**Calculated band gap and maximum zone-centre phonon frequency without LO shift for crystals that contain tellurium**

The table lists band gap and maximum zone-centre phonon frequency without LO shift for 9 crystals that contain tellurium. All values were calculated with PBE in VASP.

```
crystal       structure  band gap (eV)  max. phonon at Γ, no LO shift (cm⁻¹)
CdPbTeSe            R3m           0.15                                 124.2
MnCdTe2           P-3m1           0.00                                 149.2
ZnCd3HgTe5          R3m           0.19                                 171.2
Zn2TeSe            Amm2           0.00                                 185.7
Rb2NiTe2           Immm           0.37                                 228.8
LiAuTe             Fddd           1.25                                 282.6
CuAg2TeS3I           Cm           0.73                                 313.6
BeTe        zinc blende           2.02                                 455.1
La2BeP2Te         P-6m2           1.37                                 889.9
```

Crystals that contain cadmium number 3. On average their band gap is 0.11 eV. For the remaining crystals it is 0.96 eV. Band gap and maximum zone-centre phonon frequency without LO shift tend to rise together. Where the band gap is larger, the maximum zone-centre phonon frequency without LO shift is mostly higher. Compare CdPbTeSe with Zn2TeSe. CdPbTeSe has the larger band gap (0.15 eV against 0.00 eV), but its maximum zone-centre phonon frequency without LO shift is lower (124.2 cm⁻¹ against 185.7 cm⁻¹).